For 13 point defects in crystals that contain arsenic, change in volume per atom, substitution energy and distance to the site's neighbours were computed. The method was PET-OMat-S+D3(BJ), and the program was UPET. The table shows the results.

```
crystal,crystal structure,defect,change in volume (%),substitution energy (eV),mean distance to neighbours (Å)
Al3SbAs2,P3m1,"P-doped, cell of 24 atoms",-1.015,-0.20,2.4156
Cd2Si2As3P,C2,"S-doped, cell of 32 atoms",0.395,-0.11,2.5052
As2Te3,R-3m,"Si-doped, cell of 35 atoms",-0.779,0.05,2.7898
Al8BiAs7,Pmm2,"Ga-doped, cell of 32 atoms",0.067,0.24,2.4950
Ga6As5P,P3m1,"In-doped, cell of 36 atoms",1.231,0.25,2.5729
Sb2AsS2,C2/m,"Bi-doped, cell of 30 atoms",2.379,0.30,2.8667
AlGa5As6,P3m1,"In-doped, cell of 36 atoms",1.233,0.37,2.6045
GaAlAs2,P3m1,"Be-doped, cell of 48 atoms",-1.154,0.74,2.2849
GaAs,zinc blende,"Si-doped, cell of 32 atoms",-0.271,0.87,2.4002
In4As3P,P-43m,"Ge-doped, cell of 32 atoms",0.817,1.04,2.6074
Ga3As2P,P3m1,"N-doped, cell of 24 atoms",-4.107,1.04,2.0838
AlGa2As3,Imm2,"Bi-doped, −1% biaxial strain in the (001) plane, cell of 30 atoms",1.421,1.35,2.6511
Al5B2As5P2,R3m,"Pb-doped, cell of 42 atoms",1.534,2.24,2.6622
```

Where the change in volume per atom is larger, the distance to the site's neighbours is mostly larger too. In-doped Ga6As5P does not follow this. Its change in volume per atom is larger than that of Si-doped As2Te3, 1.231 % against -0.779 %. Yet its distance to the site's neighbours is smaller: 2.5729 Å against 2.7898 Å. The distance to the site's neighbours is largest for Bi-doped Sb2AsS2 (2.8667 Å) and smallest for N-doped Ga3As2P (2.0838 Å). Of the crystals in the table, 6 contain gallium. Mean distance to the site's neighbours of this group: 2.4329 Å. Mean distance to the site's neighbours of the others: 2.6203 Å.